### Table of surface energy and mean nearest-neighbour distance for films that contain cadmium

Calculations with PET-OMat-S in UPET 0.3.1 gave surface energy and mean nearest-neighbour distance for 8 films that contain cadmium. The table collects the results.

| crystal | crystal structure | film | surface energy (J/m²) | mean nearest-neighbour distance (Å) |
|---|---|---|---|---|
| Mg3Cd(0001) | P6_3/mmc | 10.1 Å | 0.522 | 3.1244 |
| CdHgTeS(11-20) | R3m | 4.4 Å | 0.109 | 2.5806 |
| Cd2TeSe(11-20) | R3m | 4.5 Å | 0.166 | 2.6631 |
| Na2CdSnSe4(010) | C2/m | 9.9 Å | 0.274 | 2.7104 |
| MgCdS2(11-20) | P3m1 | 8.2 Å | 0.409 | 2.4393 |
| MgCd3(0001) | P6_3/mmc | 12.6 Å | 0.358 | 3.1016 |
| MgZn2CdO4(010) | Amm2 | 12.0 Å | 2.151 | 1.9722 |
| CdSnAs2(110) | I-42d | 6.5 Å | 0.461 | 2.6363 |

At 3.1244 Å, Mg3Cd(0001) has the largest mean nearest-neighbour distance in the table. At the other end stands MgZn2CdO4(010), with 1.9722 Å. The mean nearest-neighbour distance does not follow the surface energy in any clear way here.